## Electron affinity and ionisation energy across films that contain nitrogen

The numbers below are calculated, not measured: electron affinity and ionisation energy for 9 films that contain nitrogen, obtained with PBE in GPAW 26.7.0. The crystal structures were relaxed beforehand with PBEsol, not with the method used for these values.

```
crystal         crystal structure                     film  electron affinity (eV)  ionisation energy (eV)
B2PN(11-20)                  P3m1                    4.3 Å                     5.2                    5.37
ScAlInN3(001)                   –  10 Å, Al at the surface                     4.8                    4.82
InAlN2(11-20)                P3m1                    5.0 Å                     4.4                    5.09
Si4SbN3O2(110)                  –   9 Å, Sb at the surface                     4.3                    4.94
ScInN2(110)                P4/mmm                   11.4 Å                     3.8                    3.85
GaAlN2(010)                Pmc2_1                   10.9 Å                     3.5                    5.80
ScN(001)                rock salt                    6.7 Å                     3.4                    3.49
NbN(110)                   I4_1md                    7.1 Å                     2.6                    2.74
ScGaN2(010)                Pmc2_1                    5.9 Å                     2.2                    3.76
```

- Of all the entries, NbN(110) has the lowest ionisation energy (2.74 eV), while GaAlN2(010) has the highest (5.80 eV).
- There is a general tendency for the electron affinity to be larger when the ionisation energy is higher, but it is a tendency, not a strict rule.
- Compare GaAlN2(010) with ScAlInN3(001). Although GaAlN2(010) has the higher ionisation energy, 5.80 eV against 4.82 eV, its electron affinity of 3.5 eV is smaller than that of ScAlInN3(001), 4.8 eV.
- Splitting the table helps here: 3 crystals contain aluminium, with a mean ionisation energy of 5.24 eV, while the others average 4.03 eV.